The table below lists the minimum direct gaps of 6 crystals that contain indium, as calculated with B3LYP in VASP 6.6.1. All calculations start from geometries that had been relaxed with LDA. The mean atomic mass is not a result of the calculations but follows directly from the chemical formula.

```
crystal	structure	mean atomic mass (u)	minimum direct gap (eV)
ScInSe3	P6_3/mmc	79	1.3
GaInAsP	R3m	73	1.1
ScInS3	P6_3/mmc	51	2.5
GaInCu2O4	P2/m	47	2.7
ScInCu2O4	C2/m	44	3.3
ScInO3	P6_3/mmc	42	4.5
```

Among the crystals in the table, ScInO3 has the largest minimum direct gap, at 4.5 eV, while GaInAsP has the smallest, at 1.1 eV. A larger minimum direct gap is usually accompanied by a lower mean atomic mass in this table. Not every pair follows the trend. ScInSe3, whose minimum direct gap is larger than that of GaInAsP (1.3 eV versus 1.1 eV), has a mean atomic mass of 79 u, which is higher than the 73 u found for GaInAsP. Averaged over the 3 crystals that contain oxygen, the minimum direct gap is 3.5 eV. For the remaining crystals the average is 1.6 eV. The sequence ScInO3 4.5 eV, ScInS3 2.5 eV, ScInSe3 1.3 eV shows the minimum direct gap shrinking with each step down the group.